Gap between filled and empty levels and maximum atomic spin moment calculated for silicon vacancies in crystals that contain oxygen

For 8 silicon vacancies in crystals that contain oxygen, the gap between filled and empty levels and maximum atomic spin moment were computed at the r2SCAN level with VASP 6.6.1. The results are collected in the table. The calculations were performed on structures previously relaxed at the PBEsol level.

```
crystal    crystal structure                                                               defect  gap between filled and empty levels (eV)  max. spin moment of an atom (μB)
SiGeO4               P-42_1m                                         Si vacancy, cell of 23 atoms                                       0.0                             0.543
Si3GeO8                 Cmmm                           Si vacancy (site 2 of 2), cell of 23 atoms                                       0.0                             0.556
SnSiO4                  Cmmm  Si vacancy, +2% biaxial strain in the (001) plane, cell of 23 atoms                                       0.0                             0.565
Si2GeSnO8               C2/m                                         Si vacancy, cell of 35 atoms                                       0.0                             0.585
Si2N2O                Cmc2_1                                         Si vacancy, cell of 29 atoms                                       0.6                             0.644
ZrHfSi2O8              I-4m2                           Si vacancy (site 1 of 2), cell of 35 atoms                                       0.1                             0.761
SiO2                  C222_1                                         Si vacancy, cell of 35 atoms                                       1.2                             0.764
Si3SnO8                   C2                           Si vacancy (site 2 of 2), cell of 23 atoms                                       1.1                             0.804
```

Of all entries, the maximum atomic spin moment is largest for the Si vacancy in Si3SnO8 (0.804 μB) and smallest for the Si vacancy in SiGeO4 (0.543 μB). Where the gap between filled and empty levels is larger, the maximum atomic spin moment is, as a rule, larger too.

This tendency is not followed by the Si vacancy in Si2N2O and the Si vacancy in ZrHfSi2O8. Although the Si vacancy in Si2N2O has the larger gap between filled and empty levels (0.6 eV against 0.1 eV), its maximum atomic spin moment is smaller (0.644 μB against 0.761 μB). When the 3 crystals that contain germanium are taken separately, their mean maximum atomic spin moment is 0.561 μB, against 0.708 μB for all others.